This entry lists 12 crystals that contain magnesium together with their minimum direct gap, mean nearest-neighbour distance and effective electron mass, which I obtained from PBEsol+D3 calculations in SIESTA. The mean atomic mass is not a result of the calculations. It follows directly from the formula.

| crystal | structure | mean atomic mass (u) | minimum direct gap (eV) | mean nearest-neighbour distance (Å) | electron mass (mₑ) |
|---|---|---|---|---|---|
| MgZnI4 | P2/m | 99.5 | 2.56 | 2.85 | 0.5 |
| MgCd2Se3 | P3m1 | 81.0 | 1.16 | 2.59 | 0.1 |
| MgZnBr4 | P2/m | 68.2 | 3.56 | 2.62 | 0.3 |
| Mg4CdSe4S | Imm2 | 55.8 | 2.25 | 2.53 | 0.2 |
| MgZnCdS3 | P3m1 | 49.7 | 1.87 | 2.39 | 0.2 |
| MgZn4SeS4 | R3m | 49.3 | 1.87 | 2.34 | 0.2 |
| MgCdCl4 | C2/m | 46.4 | 4.06 | 2.54 | 0.4 |
| Mg4TeS3 | P3m1 | 40.1 | 1.41 | 2.48 | 0.2 |
| MgZnCl4 | C2/m | 38.6 | 4.68 | 2.47 | 0.4 |
| MgZn3O4 | P3m1 | 35.6 | 1.32 | 1.96 | 0.2 |
| LiMgAs | half-Heusler | 35.4 | 1.79 | 2.65 | 0.3 |
| MgF2 | rutile | 20.8 | 6.71 | 1.99 | 0.5 |

There is a tendency for the minimum direct gap to be larger in crystals whose effective electron mass is larger, but it does not hold for every pair. An exception I find is LiMgAs, whose effective electron mass (0.3 mₑ) is larger than that of Mg4CdSe4S (0.2 mₑ) while its minimum direct gap (1.79 eV) is smaller than that of Mg4CdSe4S (2.25 eV). Of all entries, MgF2 comes out with the largest minimum direct gap (6.71 eV), while MgCd2Se3 has the smallest (1.16 eV).